# Point defects in crystals that contain scandium and their outward shift of the neighbours and maximum gap near the Fermi level

The following table gathers calculated outward shift of the neighbours and maximum gap near the Fermi level for 12 point defects in crystals that contain scandium. The calculations were performed in VASP 6.6.1 at the r2SCAN level.

```
crystal     crystal structure                                               defect  mean outward shift of neighbours (Å)  max. gap near the Fermi level (eV)
ScGaN2                   Imma  N vacancy (next to 3 Ga and 3 Sc), cell of 31 atoms                                -0.005                               0.221
YSc4GaN6                 P2/m            N vacancy (site 3 of 4), cell of 23 atoms                                 0.073                               0.251
YSc5N6                   P2/m     Y-on-Sc antisite (site 2 of 3), cell of 24 atoms                                 0.058                               0.345
Sc4AlN5                  I4/m  N vacancy (next to 2 Al and 4 Sc), cell of 29 atoms                                 0.080                               0.480
Y2Sc3N5                  C2/m   N vacancy (next to 2 Sc and 4 Y), cell of 29 atoms                                 0.068                               0.698
Sc3GaN4                P4/mmm    Ga-on-Sc antisite (site 2 of 2), cell of 32 atoms                                -0.017                               0.968
YSc2In2N5                 R3m    Sc-on-In antisite (site 1 of 2), cell of 30 atoms                                -0.037                               1.219
Sc2AlInN4                P2/m                  Sc-on-In antisite, cell of 32 atoms                                -0.041                               1.576
ScAlN2                    R3m                         Sc vacancy, cell of 27 atoms                                 0.097                               1.661
Sc3Al4GaN8                 Cm           Al vacancy (site 1 of 4), cell of 31 atoms                                 0.543                               1.891
ScAlO3                    R32           O vacancy (next to 2 Al), cell of 39 atoms                                 0.033                               2.652
LaScAl2O6                Imm2                  Sc-on-La antisite, cell of 40 atoms                                -0.207                               4.071
```

Knowing the maximum gap near the Fermi level of a crystal in this set would tell one little about its outward shift of the neighbours.